For 13 crystals that contain silicon, we calculated minimum direct gaps with HSEsol as implemented in VASP, and the results are collected below. For the structures, we relied on a prior relaxation with PBE. The formula alone gives the mean atomic mass, so that column does not depend on the calculations.

<table>
<tr><th>crystal</th><th>structure</th><th>mean atomic mass (u)</th><th>minimum direct gap (eV)</th></tr>
<tr><td>SiGe9</td><td>Imm2</td><td>68</td><td>0.55</td></tr>
<tr><td>SiSn</td><td>wurtzite</td><td>73</td><td>0.63</td></tr>
<tr><td>Si8GeSn</td><td>R3m</td><td>42</td><td>0.91</td></tr>
<tr><td>Si5Ge</td><td>Pmma</td><td>36</td><td>1.27</td></tr>
<tr><td>TiSi2C3</td><td>I-4m2</td><td>23</td><td>1.64</td></tr>
<tr><td>ZnSiN2</td><td>P3m1</td><td>30</td><td>1.86</td></tr>
<tr><td>Li4SiGeSe6</td><td>Cm</td><td>50</td><td>2.68</td></tr>
<tr><td>HfSiO4</td><td>Cmmm</td><td>45</td><td>3.39</td></tr>
<tr><td>SiGeN2O</td><td>Cm</td><td>29</td><td>4.81</td></tr>
<tr><td>SnSiO4</td><td>I-4</td><td>35</td><td>5.11</td></tr>
<tr><td>Si3N4</td><td>P31c</td><td>20</td><td>6.02</td></tr>
<tr><td>ZrSiO4</td><td>F-43m</td><td>31</td><td>6.48</td></tr>
<tr><td>SiO2</td><td>C222_1</td><td>20</td><td>7.33</td></tr>
</table>

If you compare crystals two at a time, the one with the higher mean atomic mass mostly has the smaller minimum direct gap. The tendency does not hold for SnSiO4 and TiSi2C3. The mean atomic mass is 35 u for SnSiO4 and 23 u for TiSi2C3, while the minimum direct gap is 5.11 eV and 1.64 eV respectively, so the minimum direct gap of SnSiO4 is larger. Si5Ge and Li4SiGeSe6 form one more exception. Although Li4SiGeSe6 has the higher mean atomic mass (50 u, compared with 36 u for Si5Ge), the minimum direct gap of Li4SiGeSe6 is larger, at 2.68 eV against 1.27 eV. Among the crystals that contain oxygen, 5 in number, the mean minimum direct gap is 5.42 eV. For the other crystals it is 1.95 eV.